Table entries give the ionisation energy, surface energy and electron affinity for 16 films that contain lithium. These values come from PBEsol calculations carried out in the unnamed code.

| crystal | crystal structure | film | ionisation energy (eV) | surface energy (J/m²) | electron affinity (eV) |
|---|---|---|---|---|---|
| Li2BrCl(11-20) | P3m1 | 4.0 Å | 7.5 | 0.185 | 1.93 |
| LiCu2F5(001) | Cmcm | 4.9 Å | 7.4 | 0.455 | 7.19 |
| Li2SO4(100) | P2_1/c | 8.1 Å | 7.2 | 0.288 | 1.27 |
| Li2TaNbO6(11-20) | R-3 | 7.7 Å | 6.9 | 1.229 | 4.16 |
| Li2HIO(001) | Pnma | 6.5 Å | 6.0 | 0.205 | 2.01 |
| LiAlO2(11-20) | R-3m | 14.0 Å | 5.8 | 2.202 | 2.21 |
| Li2ScInO4(100) | I-4m2 | 6.4 Å | 5.3 | 0.869 | 2.72 |
| Li2MgZrO4(100) | I-4m2 | 10.5 Å | 5.3 | 0.972 | 2.21 |
| LiCuBrCl(11-20) | P3m1 | 3.9 Å | 5.2 | 0.127 | 2.63 |
| Li2HCl(10-10) | R-3m | 6.7 Å | 4.8 | 0.432 | 1.81 |
| NaLiAl2Se4(010) | C222_1 | 9.6 Å | 4.6 | 0.939 | 3.47 |
| Li2O(010) | Pnma | 9.3 Å | 3.8 | 0.870 | 1.19 |
| Li4CuAuSb2(11-20) | R3m | 11.3 Å | 3.6 | 0.560 | 3.43 |
| Li4HN(110) | I4_1/a | 5.1 Å | 3.4 | 0.879 | 1.72 |
| Li5NCl2(11-20) | R-3m | 5.4 Å | 3.2 | 0.481 | 1.55 |
| Li2VAlO4(100) | Pmmn | 6.1 Å | 2.6 | 0.729 | 2.41 |

- The surface energy ranges from 0.127 J/m² for LiCuBrCl(11-20) to 2.202 J/m² for LiAlO2(11-20).
- Knowing the ionisation energy of a crystal in this table says little about its surface energy.
- With ionisation energies of 5.3 eV and 5.2 eV, Li2MgZrO4(100) and LiCuBrCl(11-20) are close in ionisation energy. In surface energy they are far apart, at 0.972 J/m² and 0.127 J/m².
- Averaged over the 3 crystals that contain aluminium, the surface energy is 1.290 J/m². The remaining crystals average 0.581 J/m².